For 7 point defects in crystals that contain gold, the table gives the density of states near the Fermi level, outward shift of the neighbours and maximum shift of a host atom obtained from r2SCAN calculations in VASP 6.6.1.

\begin{tabular}{lrrrrr}
\hline
crystal & crystal structure & defect & DOS within 0.4 eV of the Fermi level (states/eV per atom) & mean outward shift of neighbours (Å) & max. shift of a host atom (Å) \\
\hline
HfAu2 & I4/mmm & Hf vacancy, cell of 26 atoms & 0.29 & -0.022 & 0.06 \\
Cu3Au & Cu3Au type & Au vacancy, cell of 31 atoms & 0.29 & -0.076 & 0.08 \\
CuAu3 & Cu3Au type & Cu vacancy, cell of 31 atoms & 0.27 & -0.014 & 0.01 \\
NaAu2 & cubic Laves & Na vacancy, cell of 23 atoms & 0.25 & -0.035 & 0.21 \\
Ag6AuPd & P4/mmm & Ag-on-Au antisite, cell of 32 atoms & 0.24 & -0.002 & 0.01 \\
ZnAu & CsCl type & Zn-on-Au antisite, cell of 32 atoms & 0.22 & 0.028 & 0.09 \\
SrAuSi3 & I4mm & Si-on-Au antisite, cell of 25 atoms & 0.22 & 0.003 & 0.06 \\
\hline
\end{tabular}

The outward shift of the neighbours and the density of states near the Fermi level tend to move in opposite directions: crystals with a larger outward shift of the neighbours mostly show a lower density of states near the Fermi level. The tendency does not hold for the Hf vacancy in HfAu2 and the Na vacancy in NaAu2. Of the two, the Hf vacancy in HfAu2 has the larger outward shift of the neighbours (−0.022 Å against −0.035 Å), while its density of states near the Fermi level is higher: 0.29 states/eV per atom against 0.25 states/eV per atom.